This table collects calculated densities for 9 crystals that contain sodium, obtained with PBE+D3 in VASP 6.6.1. The mean atomic mass was not calculated with the method above. It follows from the chemical formula.

```
crystal	mean atomic mass (u)	density (g/cm³)
NaPb (P4/mmm)	115	6.9
NaI (rock salt)	75	3.8
NaBiBr2F2 (P4mm)	72	6.0
NaBiCl2F2 (P4mm)	57	5.2
NaBr (rock salt)	51	3.2
NaAs (P4/mmm)	49	4.2
Na2Se (antifluorite)	42	2.7
Na2S (antifluorite)	26	1.9
Na2O (antifluorite)	21	2.4
```

The density ranges from 1.9 g/cm³ for Na2S to 6.9 g/cm³ for NaPb. Crystals with a higher mean atomic mass mostly have a higher density as well.

The tendency does not hold for NaI and NaBiCl2F2. Although the mean atomic mass of NaI is higher (75 u against 57 u), its density is lower (3.8 g/cm³ against 5.2 g/cm³). Compared with NaBiCl2F2, the crystal NaI has heavier atoms but still the lower density. Its larger volume per atom, 32.7 Å³ against 18.0 Å³, accounts for this. The density does not change in one direction along the series Na2O 2.4 g/cm³, Na2S 1.9 g/cm³, Na2Se 2.7 g/cm³, although only one element moves down its group.